Using SevenNet 0.13.0 at the SevenNet-0+D3(BJ) level, we calculated the mean nearest-neighbour distance and density of 9 crystals of space group F-43m that contain oxygen. The table summarizes the results. Unlike the other columns, the mean atomic mass comes directly from the formula, not from the calculations.

\begin{tabular}{lrrr}
\hline
crystal & mean nearest-neighbour distance (Å) & density (g/cm³) & mean atomic mass (u) \\
\hline
TiSiO4 & 1.658 & 1.9 & 23.3 \\
KClO4 & 1.741 & 2.2 & 23.1 \\
Li6PClO5 & 1.851 & 2.3 & 14.5 \\
MgZnCo4O8 & 1.929 & 5.6 & 32.4 \\
Zn4SiSnO8 & 1.891 & 5.9 & 38.3 \\
MgIn4CdO8 & 2.143 & 6.3 & 51.7 \\
MgZnRh4O8 & 2.024 & 6.6 & 45.0 \\
BaSrZrHfO6 & 2.253 & 6.7 & 59.1 \\
MgZnIr4O8 & 2.036 & 10.1 & 70.5 \\
\hline
\end{tabular}

BaSrZrHfO6 has the largest mean nearest-neighbour distance in the table at 2.253 Å, while TiSiO4 has the smallest at 1.658 Å. A larger mean nearest-neighbour distance mostly goes with a higher density. Compared with Zn4SiSnO8, MgZnCo4O8 has a larger mean nearest-neighbour distance, 1.929 Å against 1.891 Å, and nevertheless a lower density, 5.6 g/cm³ against 5.9 g/cm³.